### Point defects in crystals that contain magnesium: maximum atomic spin moment and gap between filled and empty levels

The following table collects calculated values of the maximum atomic spin moment and gap between filled and empty levels for 6 point defects in crystals that contain magnesium. Each value was obtained with r2SCAN, as implemented in VASP. The structures were not relaxed at the level used here. They were relaxed beforehand with LDA.

```
crystal    crystal structure                            defect  max. spin moment of an atom (μB)  gap between filled and empty levels (eV)
Mg2SiSnN4                I-4  N interstitial, cell of 33 atoms                             0.417                                      1.43
Mg4CdCuO6               P2/m                           16.7% N                             0.667                                      0.00
Mg2NbAlO6                 R3      Al vacancy, cell of 39 atoms                             0.391                                      0.33
Mg2TiGeO6                 R3        Bi-doped, cell of 40 atoms                             0.179                                      0.56
MgZnO2                 P-4m2        Ag-doped, cell of 32 atoms                             0.343                                      0.33
MgO                rock salt      Mg vacancy, cell of 53 atoms                             0.177                                      0.00
```

No clear trend connects the maximum atomic spin moment with the gap between filled and empty levels here.